# Calculated values: volume per atom and formation energy of crystals of space group P6/mmm that contain lead

For 8 crystals of space group P6/mmm that contain lead, the table gives the volume per atom and formation energy as calculated with PBE in VASP. The mean atomic mass is not computed but derived from the chemical formula. Volumes from PBE are typically slightly larger than measured ones, which makes the densities slightly too low.

| crystal | volume per atom (Å³) | mean atomic mass (u) | formation energy (eV/atom) |
|---|---|---|---|
| AgPb2 | 28.1 | 174.09 | 0.23 |
| LuMn6Pb6 | 20.7 | 134.45 | 0.25 |
| CsFe2Pb9 | 31.4 | 175.78 | 0.12 |
| LaNi3Pb2 | 20.3 | 121.56 | -0.01 |
| TbMn6Pb6 | 21.0 | 133.21 | 0.23 |
| LaRu3Pb2 | 21.5 | 142.75 | 0.24 |
| La2TbMn9Pb6 | 22.3 | 120.80 | 0.24 |
| PbC6 | 17.2 | 39.90 | 0.09 |

A larger volume per atom mostly goes with a higher mean atomic mass. La2TbMn9Pb6 runs against this tendency: its volume per atom is larger than that of LuMn6Pb6 (22.3 Å³ vs. 20.7 Å³), but its mean atomic mass is lower (120.80 u vs. 134.45 u). Of all entries, CsFe2Pb9 has the largest volume per atom and PbC6 the smallest volume per atom, with 31.4 Å³ and 17.2 Å³.